# A comparison of mean nearest-neighbour distance and lattice parameter c across crystals of space group P3m1 that contain rhodium

For this report I calculated the mean nearest-neighbour distance and lattice parameter c of 9 crystals of space group P3m1 that contain rhodium, using PBE in Quantum ESPRESSO, and the results are gathered in the table below.

```
crystal  mean nearest-neighbour distance (Å)   c (Å)
AgRhIr2                                2.707  9.1890
AgRhRu2                                2.657  9.1394
NiPt2Rh                                2.624  8.8911
Cu2AgRh                                2.610  8.8379
Co2AgRh                                2.527  8.7038
NiRhRu2                                2.590  8.4049
FeNi2Rh                                2.525  8.2752
Co2NiRh                                2.493  8.2090
Al2NiRh                                2.463  8.1333
```

The lattice parameter c is largest for AgRhIr2, at 9.1890 Å, and smallest for Al2NiRh, at 8.1333 Å. Broadly speaking, the lattice parameter c and the mean nearest-neighbour distance rise together, though there are some exceptions. One exception concerns Co2AgRh and NiRhRu2. The lattice parameter c is larger for Co2AgRh (8.7038 Å) than for NiRhRu2 (8.4049 Å), while the mean nearest-neighbour distance of Co2AgRh, at 2.527 Å, is smaller than that of NiRhRu2, at 2.590 Å. Averaged over the 5 crystals that contain nickel, the lattice parameter c is 8.3827 Å, compared with 8.9675 Å for the rest.